We calculated the transverse speed of sound, density and shear modulus of 9 crystals of space group I4_1/amd with r2SCAN, using VASP, and collect the values below.

```
crystal,transverse speed of sound (km/s),density (g/cm³),shear modulus (GPa)
ZrSiSe4,2.671,4.819,34.39
SrSi2,3.364,3.492,39.52
ZrSiS4,3.684,3.226,43.78
ThGeO4,2.792,7.079,55.19
SnO2,3.028,6.139,55.94
ThSiO4,3.028,6.652,60.99
TiO2,4.043,3.854,63.08
IrO2,2.791,10.126,78.86
ZrSiO4,4.815,4.629,107.33
```

In most pairs of crystals, the one with the higher density has the lower transverse speed of sound. ThGeO4 and ZrSiSe4 go against this tendency. ThGeO4 has the higher density (7.079 g/cm³ against 4.819 g/cm³), yet its transverse speed of sound, 2.792 km/s, is higher than that of ZrSiSe4, 2.671 km/s. The comparison of ZrSiO4 with SrSi2 gives one more exception. With 4.629 g/cm³, the density of ZrSiO4 is higher than the 3.492 g/cm³ of SrSi2, but the transverse speed of sound of ZrSiO4 is higher, 4.815 km/s against 3.364 km/s.